For each of 7 crystals of space group P6_3/mmc that contain ruthenium, elastic constant C33, volume per atom and shear modulus are given. These were obtained with PET-OMat-S, run in UPET.

```
crystal   C33 (GPa)  volume per atom (Å³)  shear modulus (GPa)
TaRuN2        764.1                  10.4                  167
RuMoN2        562.1                  10.0                  114
FeRu3         552.2                  12.9                  161
RuWN2         486.5                  10.2                   80
Nb2RuC        409.6                  14.1                   90
Zr2RuC        329.2                  15.8                   59
Nb2Co3Ru      319.1                  13.4                   86
```

TaRuN2 has the highest elastic constant C33 in the table, at 764.1 GPa. Nb2Co3Ru has the lowest, at 319.1 GPa. Where the shear modulus is higher, the elastic constant C33 is usually higher as well. Compare FeRu3 (shear modulus 161 GPa, elastic constant C33 552.2 GPa) with RuMoN2 (shear modulus 114 GPa, elastic constant C33 562.1 GPa). FeRu3 has the higher shear modulus, yet the lower elastic constant C33. Averaged over the 3 crystals that contain nitrogen, the elastic constant C33 is 604.2 GPa. Over the remaining crystals it is 402.5 GPa.